# Calculated formation energy and elastic constant C13 of crystals of space group P4/mmm

For 9 crystals of space group P4/mmm, the formation energy and elastic constant C13 were calculated with PBEsol, using GPAW. The results are collected in the following table.

```
crystal,formation energy (eV/atom),C13 (GPa)
TaCo2Cu,-0.17,205.51
TaAlCo2,-0.40,164.65
NiRu2Si2Ge,-0.45,163.53
Al2CuIr,-0.56,152.49
HfGeN2,-0.65,109.89
InCuPb2,0.24,51.98
CaYAsS,-1.85,23.14
Tl2IBr,-0.79,5.17
K4HI3,-1.23,3.56
```

As a tendency, the formation energy increased along with the elastic constant C13 across the table. An exception was found in NiRu2Si2Ge and InCuPb2. Although the elastic constant C13 was higher for NiRu2Si2Ge (163.53 GPa) than for InCuPb2 (51.98 GPa), the formation energy of NiRu2Si2Ge was lower: −0.45 eV/atom against 0.24 eV/atom.